# Volume per atom and maximum zone-centre phonon frequency without LO shift of crystals of space group Pnma from calculation

For 14 crystals of space group Pnma, the volume per atom and maximum zone-centre phonon frequency without LO shift listed here were calculated with SevenNet-l3i5, using SevenNet 0.13.0.

| crystal | volume per atom (Å³) | max. phonon at Γ, no LO shift (cm⁻¹) |
|---|---|---|
| ZrSO5 | 16.626 | 1166.0 |
| HfSO5 | 16.049 | 1147.1 |
| WAsO5 | 16.047 | 1010.7 |
| WSbO5 | 17.659 | 962.2 |
| Al2SnO5 | 12.110 | 951.0 |
| In2SnO5 | 14.921 | 819.8 |
| MgGeO3 | 9.550 | 708.8 |
| LaCrO3 | 12.303 | 701.4 |
| LuCrO3 | 10.960 | 670.0 |
| TiSi | 14.919 | 437.7 |
| CoReP | 11.954 | 431.0 |
| RuSi | 13.853 | 406.9 |
| HfTaSi | 17.722 | 379.2 |
| PtSi | 15.389 | 362.4 |

In this table the volume per atom and the maximum zone-centre phonon frequency without LO shift show no clear relation. For In2SnO5 and TiSi, the volume per atom is close (14.921 Å³ and 14.919 Å³), whereas the maximum zone-centre phonon frequency without LO shift is not (819.8 cm⁻¹ and 437.7 cm⁻¹). Across the table, the volume per atom is largest for HfTaSi (17.722 Å³) and smallest for MgGeO3 (9.550 Å³).